Ran 16 point defects in crystals that contain aluminium in MACE with MACE-MPA-0. The table lists the resulting change in volume per atom and distance to the site's neighbours.

\begin{tabular}{lrrrr}
\hline
crystal & crystal structure & defect & change in volume (\%) & mean distance to neighbours (Å) \\
\hline
Al3CuPt & P3m1 & Co-doped, cell of 30 atoms & -0.6 & 2.6094 \\
Al6Ni3PtRu2 & P4/mmm & 16.7\% Ge & 1.5 & 2.8448 \\
AlInAsP & Pmn2\_1 & 12.5\% Sn & -0.2 & 2.5990 \\
AlP & zinc blende & Ge-doped, cell of 32 atoms & 1.2 & 2.4313 \\
Al2Co3Ir3 & P-6m2 & 16.7\% Ni & 0.0 & 2.6458 \\
Al2PN & R-3m & Ge-doped, cell of 28 atoms & 3.2 & 2.5585 \\
MnAl4Ni3 & P4/mmm & 6.25\% Ge & 0.2 & 2.4843 \\
AlGa5As6 & Pm & Hg-doped, cell of 24 atoms & 2.2 & 2.6149 \\
AlCu & C2/m & Zn-doped, cell of 30 atoms & 0.8 & 2.6334 \\
Al2Cu & I4/mcm & 25\% Ti & 6.3 & 2.6544 \\
AlCo & P2\_13 & 25\% Si & -3.1 & 2.6025 \\
Al2Pt & antifluorite & 25\% Zn & 0.4 & 2.6085 \\
TiNbAl10 & P312 & Sn-doped, cell of 36 atoms & 1.6 & 2.8946 \\
Y2Sc2AlN5 & Cm & 10\% Pb & 1.3 & 2.4802 \\
AlAgHg2S4 & I-42m & Cd-doped, cell of 40 atoms & 0.5 & 2.6056 \\
Al5Ag & P2/m & Ti-doped, cell of 36 atoms & -0.6 & 2.8268 \\
\hline
\end{tabular}

In this table, change in volume per atom does not track distance to the site's neighbours in any visible way.